### Crystals that contain molybdenum: Young's modulus and Poisson's ratio

The table below lists the Young's modulus and Poisson's ratio of 7 crystals that contain molybdenum, all calculated with PET-OMat-S in UPET 0.3.1.

```
crystal            Young's modulus (GPa)  Poisson's ratio
WMoSi4 (P2_1/m)                      383             0.19
Cr4W3MoN8 (P-3m1)                    469             0.22
MnAl4FeMo6 (I4mm)                    202             0.31
Mn3PtIrMo3 (Pm)                      274             0.31
NbW2Mo3 (Cmm2)                       278             0.31
VAlMo (I4mm)                         174             0.32
FeMo4S8 (F-43m)                       69             0.37
```

In general, the Poisson's ratio is lower where the Young's modulus is higher, with some exceptions. The comparison of Cr4W3MoN8 with WMoSi4 runs against this pattern. Although Cr4W3MoN8 has a higher Young's modulus (469 GPa versus 383 GPa), its Poisson's ratio of 0.22 is higher than that of WMoSi4 (0.19).